The table below gives change in volume per atom and distance to the site's neighbours for 12 zinc-doped crystals, all calculated with PBE+D3(BJ) using GPAW.

| crystal | crystal structure | defect | change in volume (%) | mean distance to neighbours (Å) |
|---|---|---|---|---|
| Ga4Se3S | P3m1 | Zn-doped, +2% biaxial strain in the (0001) plane, cell of 32 atoms | -1.9 | 2.443 |
| Ga8Te3Se4S | P3m1 | Zn-doped, cell of 48 atoms | -1.1 | 2.436 |
| GaInS2 | R3m | Zn-doped, cell of 28 atoms | -1.0 | 2.433 |
| GaIn3Se4 | P3m1 | Zn-doped, cell of 32 atoms | -0.9 | 2.525 |
| GaIn3Se2S2 | P3m1 | Zn-doped, −3% biaxial strain in the (0001) plane, cell of 32 atoms | -1.7 | 2.477 |
| GaTe | P-6m2 | Zn-doped, cell of 32 atoms | -1.3 | 2.574 |
| Ga3InSe3S | P3m1 | Zn-doped, cell of 32 atoms | -1.4 | 2.483 |
| GaSe | P6_3/mmc | Zn-doped, −0.8% biaxial strain in the (0001) plane, cell of 32 atoms | -2.1 | 2.429 |
| GaInSe2 | P3m1 | Zn-doped, cell of 32 atoms | -1.1 | 2.508 |
| In2SeS | P-6m2 | Zn-doped, cell of 32 atoms | -1.6 | 2.502 |
| InS | P6_3/mmc | Zn-doped, cell of 32 atoms | -1.7 | 2.430 |
| Ga2SeS | P-6m2 | Zn-doped, cell of 32 atoms | -0.7 | 2.425 |

Distance to the site's neighbours ranges from 2.425 Å for Zn-doped Ga2SeS up to 2.574 Å for Zn-doped GaTe. Distance to the site's neighbours does not follow change in volume per atom in any obvious way in these data. The 8 crystals that contain sulfur have a mean distance to the site's neighbours of 2.454 Å. The others average 2.509 Å.